The table below gives the maximum zone-centre phonon frequency without LO shift, Young's modulus and elastic constant C33 of 9 crystals of space group P6_3/mmc that contain silicon, calculated with PET-OMat-S in UPET.

<table>
<tr><th>crystal</th><th>max. phonon at Γ, no LO shift (cm⁻¹)</th><th>Young's modulus (GPa)</th><th>C33 (GPa)</th></tr>
<tr><td>NiIrSi</td><td>381.2</td><td>230</td><td>388.2</td></tr>
<tr><td>Ti4SiN3</td><td>575.4</td><td>321</td><td>362.2</td></tr>
<tr><td>MnAl2Si</td><td>381.6</td><td>150</td><td>228.4</td></tr>
<tr><td>NiPdSi</td><td>363.0</td><td>176</td><td>211.8</td></tr>
<tr><td>Hf3Ta2Si</td><td>450.1</td><td>151</td><td>210.4</td></tr>
<tr><td>Si</td><td>506.2</td><td>155</td><td>198.0</td></tr>
<tr><td>NiPtSi</td><td>369.1</td><td>135</td><td>187.5</td></tr>
<tr><td>LaZnSi</td><td>316.0</td><td>131</td><td>109.1</td></tr>
<tr><td>Ac3Si</td><td>163.2</td><td>21</td><td>64.2</td></tr>
</table>

In most cases, a crystal whose Young's modulus is higher also has a higher elastic constant C33. For Si and MnAl2Si, the relation is reversed. The Young's modulus of Si is higher (155 GPa against 150 GPa), but its elastic constant C33 is lower (198.0 GPa against 228.4 GPa).